Crystals that contain platinum: elastic constant C44 and formation energy

For 10 crystals that contain platinum, the elastic constant C44 and formation energy listed here were obtained from calculations with PET-OMat-S, carried out in UPET.

```
crystal,structure,C44 (GPa),formation energy (eV/atom)
Al8Pt5Ru3,Pm-3m,100,-0.8997
Ti2Al3PtRu4,R3m,114,-0.8510
LuPtSn2,P4/mmm,36,-0.6030
CaHfPt10,P6/mmm,63,-0.4515
MnNi3Pt2,P4/mmm,102,-0.0895
CoNi3Pt4,P4mm,102,-0.0546
FeCoNiPt,R3m,2,0.0015
PtW2Si5,P4/mmm,26,0.2291
Pt2NCl,P-4m2,11,0.2951
PtW2Ge5,P4/mmm,7,0.4519
```

- The elastic constant C44 ranges from 2 GPa for FeCoNiPt to 114 GPa for Ti2Al3PtRu4.
- The formation energy generally decreases as the elastic constant C44 increases. Where the elastic constant C44 is higher, the formation energy is for the most part lower.
- An exception is found in CoNi3Pt4 and LuPtSn2. The elastic constant C44 of CoNi3Pt4 is higher (102 GPa against 36 GPa), but its formation energy, at −0.0546 eV/atom, is higher than that of LuPtSn2, at −0.6030 eV/atom.
- Although the elastic constant C44 of Al8Pt5Ru3 (100 GPa) is close to that of MnNi3Pt2 (102 GPa), their formation energies differ markedly: −0.8997 eV/atom against −0.0895 eV/atom.